## A table of maximum shift of a host atom and density of states near the Fermi level for nitrogen interstitials

For 12 nitrogen interstitials we calculated the maximum shift of a host atom and density of states near the Fermi level with PBEsol, using VASP 6.6.1, and the results are collected in the table below.

| crystal | crystal structure | defect | max. shift of a host atom (Å) | DOS within 0.4 eV of the Fermi level (states/eV per atom) |
|---|---|---|---|---|
| NbN | NiAs type | N interstitial, cell of 37 atoms | 0.641 | 0.21 |
| Hf2CN | R-3m | N interstitial, cell of 29 atoms | 0.192 | 0.21 |
| Cu | hcp | N interstitial, +2% biaxial strain in the (0001) plane, cell of 37 atoms | 0.117 | 0.29 |
| TiTaNbC3 | P3m1 | N interstitial, cell of 25 atoms | 0.164 | 0.30 |
| Ir | fcc | N interstitial, cell of 28 atoms | 0.210 | 0.90 |
| TiAl6W | C2/m | N interstitial, cell of 25 atoms | 0.090 | 0.36 |
| CoPd | R-3m | N interstitial, cell of 33 atoms | 0.138 | 1.18 |
| Si | I4_1/amd | N interstitial, cell of 33 atoms | 0.421 | 0.36 |
| Ba3Sr | P6_3/mmc | N interstitial, cell of 25 atoms | 0.432 | 1.58 |
| GaBSbN | P3m1 | N interstitial, cell of 37 atoms | 0.620 | 0.15 |
| TiN | I4/mmm | N interstitial, −1% biaxial strain in the (001) plane, cell of 33 atoms | 0.642 | 0.37 |
| ScTaC2 | R-3m | N interstitial, cell of 29 atoms | 0.185 | 0.21 |

Sorting the crystals by maximum shift of a host atom gives no clear ordering of the density of states near the Fermi level.